Survey of minimum direct gaps across crystals that contain hafnium

For 16 crystals that contain hafnium, the minimum direct gaps were calculated with HSE03 using VASP, and the results are collected in the table below. Structural relaxation was carried out separately, with PBEsol, before the present calculations were run. The column for mean atomic mass follows from each formula alone and is independent of the calculations.

| crystal | minimum direct gap (eV) | mean atomic mass (u) |
|---|---|---|
| Zr2HfTiO8 (I-42m) | 4.992 | 44.73 |
| HfSiO4 (I4_1/amd) | 7.357 | 45.10 |
| ZrHfSe4 (Pc) | 1.239 | 97.60 |
| KHfTiBiO6 (F-43m) | 2.307 | 57.04 |
| CeHfO4 (C2/c) | 3.365 | 63.77 |
| ZrHfGe2O8 (C222) | 4.553 | 45.25 |
| HfTiPb2O6 (Amm2) | 3.150 | 73.68 |
| ZrHfSi2O8 (I-4m2) | 6.758 | 37.82 |
| SrHfO3 (cubic perovskite) | 5.392 | 62.82 |
| BaHfAl2O6 (P2_1/m) | 3.608 | 46.58 |
| SrHfO3 (I4/mcm) | 5.500 | 62.82 |
| CsRbHfI6 (F-43m) | 2.751 | 128.70 |
| HfTiSe4 (Pc) | 0.959 | 90.37 |
| HfNiSi (half-Heusler) | 1.415 | 88.42 |
| HfO2 (P4_2/nmc) | 6.136 | 70.16 |
| HfGeO4 (P4/nbm) | 5.460 | 52.52 |

In terms of minimum direct gap, HfSiO4 (7.357 eV) and HfTiSe4 (0.959 eV) mark the two ends of the range. As a rule, though not without exceptions, the crystals with a larger minimum direct gap are those with a lower mean atomic mass. HfO2 and BaHfAl2O6 illustrate an exception: the minimum direct gap of HfO2 (6.136 eV) is larger than that of BaHfAl2O6 (3.608 eV), but the mean atomic mass of HfO2 (70.16 u) is higher than that of BaHfAl2O6 (46.58 u). The 12 crystals that contain oxygen have a mean minimum direct gap of 4.881 eV, against 1.591 eV for the rest. Whether every one of these crystals can actually be made is not something these calculations show. Some are known only on paper.